### Net spin moment per atom and band gap of crystals that contain lithium from calculation

The net spin moment per atom and band gap in this table belong to 10 crystals that contain lithium and result from calculations with r2SCAN in the unnamed code. A separate PBEsol relaxation fixed the crystal structures before this step. The mean atomic mass is not a result of the calculations. It follows directly from the formula.

```json
[
  {"crystal": "LiNbMnO4", "structure": "P4_322", "net moment per atom (μB)": 0.71, "band gap (eV)": 1.72, "mean atomic mass (u)": 31.25},
  {"crystal": "LiVP3HO10", "structure": "C2", "net moment per atom (μB)": 0.12, "band gap (eV)": 0.80, "mean atomic mass (u)": 19.49},
  {"crystal": "Li2FeCoO4", "structure": "R-3m", "net moment per atom (μB)": 0.62, "band gap (eV)": 0.35, "mean atomic mass (u)": 24.08},
  {"crystal": "LiNbVO4", "structure": "P4_322", "net moment per atom (μB)": 0.43, "band gap (eV)": 0.32, "mean atomic mass (u)": 30.68},
  {"crystal": "LiFe6Ge4", "structure": "R-3m", "net moment per atom (μB)": 1.22, "band gap (eV)": 0.00, "mean atomic mass (u)": 57.50},
  {"crystal": "LiNbCrO4", "structure": "P4_322", "net moment per atom (μB)": 0.56, "band gap (eV)": 0.00, "mean atomic mass (u)": 30.83},
  {"crystal": "LiMn2O4", "structure": "Imma", "net moment per atom (μB)": 1.00, "band gap (eV)": 0.00, "mean atomic mass (u)": 25.83},
  {"crystal": "LiCo2O4", "structure": "Imma", "net moment per atom (μB)": 0.71, "band gap (eV)": 0.00, "mean atomic mass (u)": 26.97},
  {"crystal": "LiMnBi2", "structure": "P4/nmm", "net moment per atom (μB)": 0.97, "band gap (eV)": 0.00, "mean atomic mass (u)": 119.96},
  {"crystal": "LiMg6MnO8", "structure": "P4/mmm", "net moment per atom (μB)": 0.25, "band gap (eV)": 0.00, "mean atomic mass (u)": 20.98}
]
```

Of all entries, LiFe6Ge4 shows the largest net spin moment per atom (1.22 μB) and LiVP3HO10 the smallest (0.12 μB). You can see a tendency for the mean atomic mass to be higher where the net spin moment per atom is larger. The tendency breaks for LiMn2O4 and LiNbCrO4. With 1.00 μB against 0.56 μB, the net spin moment per atom of LiMn2O4 is larger, yet its mean atomic mass (25.83 u) is lower than that of LiNbCrO4 (30.83 u). Li2FeCoO4 and LiNbVO4 also break the trend: Li2FeCoO4 has the larger net spin moment per atom (0.62 μB against 0.43 μB), yet its mean atomic mass is lower (24.08 u against 30.68 u).